# Computed minimum optical phonon frequency and volume per atom of crystals of space group P6_3mc

The table lists minimum optical phonon frequency and volume per atom for 9 crystals of space group P6_3mc, all calculated with MACE-MPA-0 in MACE.

```
crystal     min. optical phonon at Γ (cm⁻¹)  volume per atom (Å³)
ZrSiO4                                   26                 24.16
SiGe3                                    58                 22.58
MgScPtSi                                 78                 17.46
Ca2GeO4                                -171                 15.28
Ti2Cr2AlN3                               59                 10.42
MgIn2SbP                                 24                 26.86
NdAuPb                                   53                 26.50
SiGe6O8                                -106                 16.10
SrMnS3                                   13                 20.79
```

In minimum optical phonon frequency, the table spanned -171 cm⁻¹ (Ca2GeO4) to 78 cm⁻¹ (MgScPtSi). Sorting by minimum optical phonon frequency gave no clear order in volume per atom. Averaged over the 3 crystals that contain oxygen, the minimum optical phonon frequency was -84 cm⁻¹. For the rest it was 48 cm⁻¹. Negative values in the phonon table stood for imaginary frequencies. Where they appeared, the structure was not stable in the form given.